The table collects the calculated outward shift of the neighbours, defect formation energy and maximum shift of a host atom of 18 point defects in crystals that contain copper, obtained with MACE-MPA-0 as implemented in MACE.

```
crystal	crystal structure	defect	mean outward shift of neighbours (Å)	defect formation energy (eV)	max. shift of a host atom (Å)
SrCuP	P6_3/mmc	P vacancy, cell of 23 atoms	0.344	3.5	0.34
CuAu5Sn6	C2/m	Sn vacancy (next to 4 Au and 2 Cu), cell of 35 atoms	0.052	1.2	0.15
CoCu2SnS4	I-42m	Sn vacancy, cell of 31 atoms	0.030	1.8	0.10
Al4CuPt	P4/mmm	Pt-on-Cu antisite, cell of 24 atoms	0.026	-2.0	0.03
CrCuS2	R3m	Cu vacancy, cell of 27 atoms	0.015	0.0	0.10
NiCu3	Cmmm	Cu-on-Ni antisite, cell of 32 atoms	0.011	0.0	0.02
Al3CoCuIr	P4mm	Co-on-Al antisite (next to 6 Al, 4 Co and 4 Ir), cell of 24 atoms	-0.008	1.7	0.06
Al5Cu	P-3m1	Al vacancy (site 2 of 3), cell of 23 atoms	-0.029	0.7	0.06
Cu3Ge	P-6m2	Cu-on-Ge antisite, cell of 36 atoms	-0.047	-0.3	0.09
MnInCu4	P6_3mc	Mn-on-In antisite, cell of 36 atoms	-0.052	0.8	0.10
MnAl4Cu	I422	Cu vacancy, cell of 23 atoms	-0.063	0.8	0.10
Ni2CuAg3Sn2	Amm2	Ag vacancy (next to 4 Ag, 4 Ni and 4 Sn), cell of 31 atoms	-0.065	0.2	0.27
SrCaCu2O4	P4/mmm	Ca-on-Sr antisite, cell of 32 atoms	-0.072	-0.2	0.08
Sr2CuO3	Immm	O vacancy (next to 2 Cu), cell of 29 atoms	-0.087	2.5	0.18
Cu2HgSnS4	I-42m	Sn vacancy, cell of 31 atoms	-0.145	3.2	0.30
Cu2ZnSnSe4	I-42m	Cu-on-Sn antisite, cell of 32 atoms	-0.185	1.1	0.19
CuScO2	R-3m	O vacancy, cell of 27 atoms	-0.200	5.2	0.20
SrTiCuH6	F-43m	Ti-on-Sr antisite, cell of 36 atoms	-0.491	1.7	0.49
```

Values of the maximum shift of a host atom range from 0.02 Å for the Cu-on-Ni antisite in NiCu3 to 0.49 Å for the Ti-on-Sr antisite in SrTiCuH6. Crystals with a higher defect formation energy tend to have a larger maximum shift of a host atom as well. Counter to the trend, the Sn vacancy in CoCu2SnS4 shows a maximum shift of a host atom of 0.10 Å, which is smaller than the 0.27 Å found for the Ag vacancy in Ni2CuAg3Sn2, even though the Sn vacancy in CoCu2SnS4 has the higher defect formation energy (1.8 eV against 0.2 eV). When the table is divided into the 4 crystals that contain strontium and the others, mean maximum shifts of a host atom of 0.27 Å and 0.13 Å are found, respectively. The defect energies are stated for neutral defects, with atoms exchanged with the pure elements.